In the following table, 10 crystals that contain yttrium are compared by their effective hole mass and volume per atom. These values come from calculations with r2SCAN in the unnamed plane-wave code. The mean atomic mass does not come from the calculations, since it is fixed by the chemical formula.

| crystal | mean atomic mass (u) | hole mass (mₑ) | volume per atom (Å³) |
|---|---|---|---|
| LuY3Ni4Sb4 (P-43m) | 97.0 | 0.2 | 20.89 |
| Y2TaN3O (Immm) | 59.5 | 0.3 | 13.55 |
| YSc2N3 (P2_1/m) | 36.8 | 0.4 | 12.48 |
| Y2Sc3N5 (Immm) | 38.3 | 0.4 | 12.71 |
| NaYSeS (Cm) | 55.7 | 0.6 | 24.13 |
| LuYAl2O6 (Pmma) | 41.4 | 1.1 | 10.02 |
| Y2Bi3SbBr2O8 (I4mm) | 75.9 | 1.1 | 17.14 |
| YGa2In3N6 (P3m1) | 54.7 | 1.2 | 11.89 |
| YNbO4 (P-4m2) | 41.0 | 1.4 | 11.46 |
| Y2Al2GaInN6 (P1) | 41.7 | 1.5 | 13.54 |

- Of the crystals in the table, NaYSeS has the largest volume per atom, at 24.13 Å³, and LuYAl2O6 has the smallest volume per atom, at 10.02 Å³.
- The mean atomic mass and the volume per atom seem to follow each other: in most cases, a crystal with a higher mean atomic mass also has a larger volume per atom.
- An exception is LuYAl2O6: its mean atomic mass is higher than that of YSc2N3 (41.4 u against 36.8 u), yet its volume per atom is smaller (10.02 Å³ against 12.48 Å³).
- Taking only the 5 crystals that contain nitrogen, the mean volume per atom comes out as 12.83 Å³, compared with 16.73 Å³ for the remaining ones.